The density, volume per atom and formation energy given here for 13 crystals that contain aluminium were obtained by calculation, with PBE as the method and VASP 6.6.1 as the code. The mean atomic mass listed here is derived from the formula, not computed by the workflow.

<table>
<tr><th>crystal</th><th>structure</th><th>mean atomic mass (u)</th><th>density (g/cm³)</th><th>volume per atom (Å³)</th><th>formation energy (eV/atom)</th></tr>
<tr><td>AlGaInBN4</td><td>Pm</td><td>34.8</td><td>5.4</td><td>10.8</td><td>-0.4785</td></tr>
<tr><td>Al3GaAsP3</td><td>Pmm2</td><td>39.8</td><td>3.1</td><td>21.5</td><td>-0.5367</td></tr>
<tr><td>AlNi12Si2Ge</td><td>I4/mmm</td><td>53.8</td><td>8.1</td><td>11.1</td><td>-0.4116</td></tr>
<tr><td>AlGa2InO6</td><td>R3</td><td>37.7</td><td>6.0</td><td>10.4</td><td>-2.0097</td></tr>
<tr><td>Zn2Al2GaInO8</td><td>Cm</td><td>35.5</td><td>5.3</td><td>11.1</td><td>-2.0436</td></tr>
<tr><td>Sc3Al2N5</td><td>Immm</td><td>25.9</td><td>4.1</td><td>10.4</td><td>-1.5046</td></tr>
<tr><td>AlIn3Bi4</td><td>P-43m</td><td>150.9</td><td>6.5</td><td>38.3</td><td>0.0272</td></tr>
<tr><td>CaAl2</td><td>I4/mmm</td><td>31.3</td><td>2.3</td><td>22.5</td><td>-0.1342</td></tr>
<tr><td>CrAl5CuW</td><td>P4/mmm</td><td>54.3</td><td>6.3</td><td>14.2</td><td>-0.1298</td></tr>
<tr><td>Al6NiRh2Ru3</td><td>Immm</td><td>60.8</td><td>7.6</td><td>13.3</td><td>-0.8466</td></tr>
<tr><td>YSc2AlO6</td><td>R32</td><td>30.2</td><td>4.1</td><td>12.2</td><td>-3.2007</td></tr>
<tr><td>Al2SiO5</td><td>P-1</td><td>20.3</td><td>3.5</td><td>9.5</td><td>-2.9314</td></tr>
<tr><td>Al3GaO6</td><td>R32</td><td>24.7</td><td>4.5</td><td>9.1</td><td>-2.7107</td></tr>
</table>

Of the crystals in the table, AlNi12Si2Ge has the highest density, at 8.1 g/cm³, and CaAl2 the lowest density, at 2.3 g/cm³. The two properties tend to move together: where the mean atomic mass is higher, the density is usually higher too. One exception is Al3GaAsP3 compared with Al3GaO6. Although the mean atomic mass of Al3GaAsP3 is higher, at 39.8 u against 24.7 u, its density of 3.1 g/cm³ is lower than the 4.5 g/cm³ of Al3GaO6. The atoms of Al3GaAsP3 are heavier than those of Al3GaO6, yet Al3GaAsP3 is less dense. The reason lies in the volume, since each atom occupies 21.5 Å³ in Al3GaAsP3 and only 9.1 Å³ in Al3GaO6, and density follows from mass divided by volume per atom.